### Crystals of space group R-3m that contain oxygen and their density and volume per atom

The density and volume per atom of 17 crystals of space group R-3m that contain oxygen follow. They were calculated with the unnamed code, using PBE. The mean atomic mass is taken directly from the formula. PBE slightly overestimates volumes as a rule. This makes densities slightly too low.

```
crystal   density (g/cm³)  volume per atom (Å³)  mean atomic mass (u)
AlO3                 2.74                 11.37                    19
Mg2O                 2.62                 13.66                    22
Al3O2                2.59                 14.48                    23
Mg5O                 2.05                 18.56                    23
Ca3O2                2.72                 18.61                    30
Be3Cd2O3             4.46                 13.96                    37
ZnO                  6.66                 10.14                    41
Ga3O2                5.10                 15.71                    48
TaAl3O               4.51                 20.46                    56
Zn6O                 6.74                 14.37                    58
Zr3SiO               6.21                 16.99                    64
Ga2InO               5.05                 22.23                    68
Cd3O2                6.53                 18.77                    74
In3O2                6.56                 19.06                    75
La3YO2               5.43                 27.41                    90
La3Hf2O3             8.15                 20.93                   103
Bi2Te2O3             7.47                 22.89                   103
```

In most cases a higher mean atomic mass goes with a higher density. This is a tendency, not a law. Not every pair fits. For Ga2InO the mean atomic mass is 68 u and the density is 5.05 g/cm³. For ZnO they are 41 u and 6.66 g/cm³. The density of Ga2InO is lower, although its mean atomic mass is higher. Why is Ga2InO less dense than ZnO despite its heavier atoms? The volume per atom of Ga2InO is 22.23 Å³. For ZnO it is 10.14 Å³. Density equals mean atomic mass divided by volume per atom, and the volume difference outweighs the mass difference. The highest density belongs to La3Hf2O3, at 8.15 g/cm³. The lowest density belongs to Mg5O, at 2.05 g/cm³. Split the table. The 3 crystals that contain aluminium average 3.28 g/cm³ in density. The others average 5.41 g/cm³. The density increases step by step in Al3O2 2.59 g/cm³, Ga3O2 5.10 g/cm³, In3O2 6.56 g/cm³. Only one element changes, down the group.